# Minimum direct gaps across crystals that contain lithium

Let's look at 18 crystals that contain lithium. We use VASP with r2SCAN to calculate their minimum direct gaps, and the table sums them up. The geometry comes from another method: we relax each crystal structure with PBEsol before computing anything else. Unlike the other columns, the mean atomic mass follows from the formula rather than from the calculations.

```
crystal,mean atomic mass (u),minimum direct gap (eV)
Li4NCl (R-3m),13,2.50
Li3PO4 (Pmn2_1),14,6.85
Na2Li3F5 (I4/mmm),16,7.91
LiAlO2 (P4_12_12),16,5.43
Li2AlGaO4 (Pc),22,4.76
Li2SiSnCO7 (P2_1/m),24,4.00
Li2Ge2O5 (Ccc2),27,4.11
LiGaO2 (P4_12_12),27,3.92
Li2PdO2 (Immm),30,2.19
Li2BrCl (Amm2),32,5.48
Na2Li2TeO (R3m),34,1.60
LiNbAlBiO6 (Pm),43,3.28
KNa4LiSb2 (R-3m),48,1.03
Li2AuAsS4 (P-42m),52,0.84
Li2YTe2F (Cmmm),63,1.31
LiZr2BiSe6 (Pmm2),87,1.20
Cs2LiBiBr6 (P4/mmm),96,0.92
Li3LaBi2 (P-3m1),96,0.92
```

If we scan the minimum direct gap column, Na2Li3F5 comes out on top and Li2AuAsS4 ends up at the bottom. If we compare any two crystals, the one with the larger minimum direct gap most often has the lower mean atomic mass. Not every pair follows it. Li2BrCl has a minimum direct gap of 5.48 eV and Li4NCl one of 2.50 eV, but the mean atomic mass of Li2BrCl is 32 u, which is higher than the 13 u of Li4NCl. We get a mean minimum direct gap of 1.58 eV for the 4 crystals that contain bismuth and 3.71 eV for all the others.